### Calculated Poisson's ratio and density of states near the Fermi level of crystals with the rock-salt structure that contain tin

For 7 crystals with the rock-salt structure that contain tin, Poisson's ratio and density of states near the Fermi level were calculated with VASP at the PBEsol level, and the results are collected below.

| crystal | Poisson's ratio | DOS within 0.2 eV of the Fermi level (states/eV per atom) |
|---|---|---|
| SnSb | 0.293 | 0.44 |
| SnN | 0.353 | 0.46 |
| SnP | 0.265 | 0.32 |
| SiSn | 0.356 | 0.52 |
| SnAs | 0.290 | 0.32 |
| SnC | 0.210 | 0.42 |
| GeSn | 0.359 | 0.53 |

At 0.359, the Poisson's ratio of GeSn is the highest in the set, while SnC comes lowest with 0.210. With some exceptions, the crystals whose density of states near the Fermi level is higher also show a higher Poisson's ratio. The trend does not hold for SnC and SnAs. Although SnC has the higher density of states near the Fermi level (0.42 states/eV per atom against 0.32 states/eV per atom), its Poisson's ratio is lower: 0.210 against 0.290. With one element moving down its group, the Poisson's ratio changes without a single direction: SnN 0.353, SnP 0.265, SnAs 0.290, SnSb 0.293.